Calculated density, formation energy, volume per atom and maximum zone-centre phonon frequency without LO shift for 11 crystals of space group Cm that contain tin are tabulated here. Method: PET-OMat-S, program: UPET.

| crystal | density (g/cm³) | formation energy (eV/atom) | volume per atom (Å³) | max. phonon at Γ, no LO shift (cm⁻¹) |
|---|---|---|---|---|
| SnC7 | 3.931 | 0.685 | 10.707 | 1423.26 |
| Si3Sn2C3 | 4.775 | 0.486 | 15.550 | 913.73 |
| Co3SiSn3 | 7.820 | -0.110 | 17.019 | 345.30 |
| Al3AgSn | 5.307 | 0.084 | 19.243 | 312.07 |
| Si3Ge3Sn2 | 4.441 | 0.116 | 25.221 | 400.58 |
| Si7GeSn4 | 4.047 | 0.178 | 25.441 | 429.27 |
| Si8GeSn3 | 3.491 | 0.213 | 25.903 | 440.83 |
| Si6Ge5Sn5 | 4.490 | 0.136 | 26.007 | 393.99 |
| Si2Ge3Sn5 | 4.945 | 0.079 | 29.132 | 340.40 |
| SiGe4Sn5 | 5.158 | 0.067 | 29.363 | 338.98 |
| SiSn11 | 5.229 | 0.045 | 35.299 | 289.92 |

Crystals with a higher formation energy mostly have a lower density. Not every pair follows this. For Si3Sn2C3 the formation energy is 0.486 eV/atom, for Si3Ge3Sn2 it is 0.116 eV/atom, yet the density of Si3Sn2C3, at 4.775 g/cm³, is higher than the 4.441 g/cm³ of Si3Ge3Sn2. Mean density: 4.429 g/cm³ for the 6 crystals that contain germanium, 5.412 g/cm³ for the rest.